Crystals with the rock-salt structure compared by density and volume per atom

We calculated the density and volume per atom of 10 crystals with the rock-salt structure with vdW-DF-cx, running the calculations in VASP. The table gathers the results. Unlike the other values, the mean atomic mass is simply worked out from the formula of each crystal.

| crystal | density (g/cm³) | volume per atom (Å³) | mean atomic mass (u) |
|---|---|---|---|
| BaS | 4.34 | 32.41 | 84.70 |
| KCl | 1.99 | 31.15 | 37.27 |
| YSb | 6.06 | 28.88 | 105.33 |
| AlCl | 1.92 | 26.99 | 31.22 |
| PbS | 7.67 | 25.90 | 119.63 |
| InPd | 9.30 | 19.76 | 110.62 |
| ZrS | 5.87 | 17.44 | 61.64 |
| PtRh | 14.86 | 16.65 | 149.00 |
| HfC | 12.84 | 12.32 | 95.25 |
| NiO | 7.05 | 8.79 | 37.35 |

A crystal with a higher density will, more often than not, have a smaller volume per atom. BaS and AlCl run against this tendency. BaS has the higher density of the two (4.34 g/cm³ and 1.92 g/cm³), while its volume per atom is larger (32.41 Å³ and 26.99 Å³).

Although BaS has the larger volume per atom, it is the denser of the two. This is because the mean atomic mass of BaS is 84.70 u, compared with 31.22 u for AlCl. We can also point to PbS and ZrS as an exception. The values of density are 7.67 g/cm³ and 5.87 g/cm³, so PbS has the higher density. Its volume per atom, though, is larger than that of ZrS, with 25.90 Å³ against 17.44 Å³. The atoms of PbS are heavier on average than those of ZrS, at 119.63 u against 61.64 u. That is why PbS is denser, even though it has the larger volume per atom. Scanning the volume per atom column, you will find the largest value for BaS, at 32.41 Å³, and the smallest for NiO, at 8.79 Å³.